We begin with a table of 9 films with (11-20) faces, giving the minimum direct gap and electron affinity of each as calculated with HSEsol in the program VASP 6.6.1. The crystal structures had been relaxed beforehand with PBE.

| crystal | crystal structure | film | minimum direct gap (eV) | electron affinity (eV) |
|---|---|---|---|---|
| Si2Ge(11-20) | P3m1 | 7.9 Å, H-capped | 1.8 | 3.3 |
| MgZnO2(11-20) | R3m | 9.8 Å | 3.5 | 3.4 |
| CsNaF2(11-20) | R-3m | 5.7 Å | 5.6 | 1.0 |
| CdHgSeS(11-20) | P3m1 | 4.3 Å | 2.7 | 3.8 |
| GaInAs2(11-20) | R3m | 4.2 Å | 2.4 | 3.5 |
| InCuO2(11-20) | P6_3/mmc | 8.4 Å | 1.4 | 4.1 |
| MgZnSeS(11-20) | P3m1 | 6.1 Å | 3.6 | 3.1 |
| InN(11-20) | wurtzite | 5.4 Å | 1.2 | 4.8 |
| AlIn2As3(11-20) | P3m1 | 6.4 Å | 1.3 | 4.5 |

As a general tendency, where the electron affinity is larger, the minimum direct gap is smaller. Compare CdHgSeS(11-20) with Si2Ge(11-20). The electron affinity of CdHgSeS(11-20) is larger (3.8 eV against 3.3 eV), while its minimum direct gap is larger (2.7 eV against 1.8 eV).